# Overview of the calculated densities of states near the Fermi level of crystals that contain selenium

Listed below are the densities of states near the Fermi level of 9 crystals that contain selenium, as calculated with PBE using VASP. All calculations were performed on structures previously relaxed with LDA. The mean atomic mass is not a calculated quantity. It follows directly from the chemical formula.

| crystal | structure | mean atomic mass (u) | DOS within 0.2 eV of the Fermi level (states/eV per atom) |
|---|---|---|---|
| Fe2SeO | I-4m2 | 51.66 | 0.86 |
| Mn2SeO | I-4m2 | 51.21 | 0.71 |
| LaFeAsSe | P4/nmm | 87.16 | 0.61 |
| Cu2SeO | C2 | 55.52 | 0.42 |
| NbSbSe4 | Cmmm | 88.43 | 0.38 |
| Sc2ZrAs2Se2 | Pmmm | 69.85 | 0.38 |
| GaAgSeO | R3m | 68.14 | 0.23 |
| ZrHfAs3Se | P4mm | 95.58 | 0.19 |
| Pt3Se4S2 | Cm | 107.25 | 0.17 |

The highest density of states near the Fermi level in the table is found for Fe2SeO, at 0.86 states/eV per atom, and the lowest for Pt3Se4S2, at 0.17 states/eV per atom. In general, a higher mean atomic mass is accompanied by a lower density of states near the Fermi level. Counter to this tendency, the density of states near the Fermi level of LaFeAsSe (0.61 states/eV per atom) is higher than that of GaAgSeO (0.23 states/eV per atom), even though the mean atomic mass of LaFeAsSe is higher (87.16 u vs 68.14 u). The 4 crystals that contain oxygen have a mean density of states near the Fermi level of 0.55 states/eV per atom, whereas the mean for the remaining crystals is 0.35 states/eV per atom.